# Computed formation energy, net spin moment per atom, volume per atom and density of selected crystals that contain ruthenium

For this report I calculated the formation energy, net spin moment per atom, volume per atom and density of 12 crystals that contain ruthenium, using PBEsol in VASP 6.6.1, and the results are gathered in the table below.

| crystal | structure | formation energy (eV/atom) | net moment per atom (μB) | volume per atom (Å³) | density (g/cm³) |
|---|---|---|---|---|---|
| Sr2RuSnO6 | P4/mbm | -2.1074 | 0.142 | 12.5 | 6.5 |
| Ni2Pt12Ru | I4/m | -0.0124 | 0.168 | 14.4 | 19.7 |
| Sr2RuBiO6 | P4/mmm | -1.7728 | 0.200 | 13.9 | 6.9 |
| Ba2ZrRuO6 | Fm-3m | -2.6591 | 0.200 | 13.6 | 6.9 |
| SrCaHfRuO6 | I-4 | -2.6868 | 0.200 | 12.3 | 6.8 |
| Ti2Nb2CoRu3 | Fmmm | -0.3934 | 0.240 | 14.6 | 9.2 |
| Ti2Nb2Co3Ru | Fmmm | -0.2618 | 0.503 | 13.8 | 8.4 |
| NiAg2Ru | Heusler | 0.6493 | 0.583 | 14.6 | 10.7 |
| CrInCuRu | P4mm | 0.3725 | 0.816 | 14.7 | 9.3 |
| Co2Ru | P-3m1 | 0.1861 | 0.860 | 11.5 | 10.6 |
| Fe4Co5NiRu2 | I4/mmm | 0.0758 | 1.219 | 11.0 | 9.8 |
| GdRu2Ge2 | I4/mmm | -0.6634 | 1.415 | 17.5 | 9.6 |

Crystals whose density is higher mostly turn out to have a higher formation energy as well. One exception concerns Ni2Pt12Ru and CrInCuRu. The density is higher for Ni2Pt12Ru (19.7 g/cm³) than for CrInCuRu (9.3 g/cm³), while the formation energy of Ni2Pt12Ru, at -0.0124 eV/atom, is lower than that of CrInCuRu, at 0.3725 eV/atom.